Sulfur-doped crystals that contain chlorine: computed maximum atomic spin moment, distance to the site's neighbours and substitution energy

The table below lists the maximum atomic spin moment, distance to the site's neighbours and substitution energy of 7 sulfur-doped crystals that contain chlorine, calculated with PBEsol in GPAW.

| crystal | crystal structure | defect | max. spin moment of an atom (μB) | mean distance to neighbours (Å) | substitution energy (eV) |
|---|---|---|---|---|---|
| CsICl2 | R-3m | S-doped, cell of 32 atoms | 0.36 | 2.2898 | 1.88 |
| Cs2LiInCl4 | P4mm | S-doped, cell of 32 atoms | 0.40 | 2.4108 | 3.46 |
| LiCl | rock salt | S-doped, cell of 54 atoms | 0.38 | 2.5496 | 3.45 |
| Li2BrCl | Imma | S-doped, cell of 32 atoms | 0.38 | 2.6069 | 2.81 |
| Sr2H2BrCl | P4mm | S-doped, cell of 24 atoms | 0.28 | 3.2907 | 2.78 |
| CsCl | rock salt | S-doped, cell of 32 atoms | 0.43 | 3.4738 | 3.52 |
| Cs2BrCl | P4/mmm | S-doped, +1.2% biaxial strain in the (001) plane, cell of 32 atoms | 0.42 | 3.8677 | 3.24 |

On the whole, maximum atomic spin moment increases along with substitution energy: where the substitution energy is higher, the maximum atomic spin moment is usually larger too. Exceptions exist, such as S-doped Cs2LiInCl4 compared with S-doped Cs2BrCl. The substitution energy of S-doped Cs2LiInCl4 (3.46 eV) is higher than that of S-doped Cs2BrCl (3.24 eV), but its maximum atomic spin moment (0.40 μB) is smaller than 0.42 μB.